Work function, mean nearest-neighbour distance and density of states near the Fermi level of films with (100) faces

Table 1 lists the work function, mean nearest-neighbour distance and density of states near the Fermi level of 13 films with (100) faces, calculated at the PBE level with the unnamed plane-wave code.

| crystal | crystal structure | film | work function (eV) | mean nearest-neighbour distance (Å) | DOS within 0.2 eV of the Fermi level (states/eV per atom) |
|---|---|---|---|---|---|
| CoPd(100) | C2/m | 17.4 Å | 4.9 | 2.52 | 1.224 |
| FeNi(100) | C2/m | 16.5 Å | 4.8 | 2.48 | 0.987 |
| IrO2(100) | P4_2/mnm | 6.8 Å | 6.2 | 1.96 | 0.823 |
| TaNbAsP(100) | Imm2 | 5.1 Å | 4.6 | 2.49 | 0.818 |
| IrSi(100) | Pnma | 11.1 Å | 4.9 | 2.39 | 0.635 |
| Cu3SbSe4(100) | I-42m | 5.7 Å | 5.0 | 2.38 | 0.532 |
| Al4Cu3Ir2(100) | – | 9 Å, Ir at the surface | 4.9 | 2.39 | 0.484 |
| InPd2Sb(100) | – | 8 Å, In at the surface | 4.4 | 2.71 | 0.454 |
| In4CuAg(100) | I422 | 13.8 Å | 3.9 | 2.81 | 0.453 |
| AlCu(100) | C2/m | 10.9 Å | 4.1 | 2.47 | 0.324 |
| Ag3Sb(100) | Pmmn | 7.4 Å | 4.6 | 2.94 | 0.314 |
| Zr2Ni5Pd5Si5Ge3(100) | – | 8 Å, Zr at the surface | 3.9 | 2.39 | 0.308 |
| Ag3Pd(100) | – | 10 Å, Pd at the surface | 4.5 | 2.84 | 0.289 |

With few exceptions, the work function is larger where the density of states near the Fermi level is higher. For FeNi(100) and Cu3SbSe4(100), the trend does not hold: the density of states near the Fermi level is 0.987 states/eV per atom for FeNi(100) and 0.532 states/eV per atom for Cu3SbSe4(100), whereas the work function is 4.8 eV and 5.0 eV, respectively, so the work function of FeNi(100) is smaller. A mean density of states near the Fermi level of 0.352 states/eV per atom is found for the 3 crystals that contain silver, and one of 0.659 states/eV per atom for all others. CoPd(100) shows the highest density of states near the Fermi level in the set, 1.224 states/eV per atom, and Ag3Pd(100) the lowest, 0.289 states/eV per atom.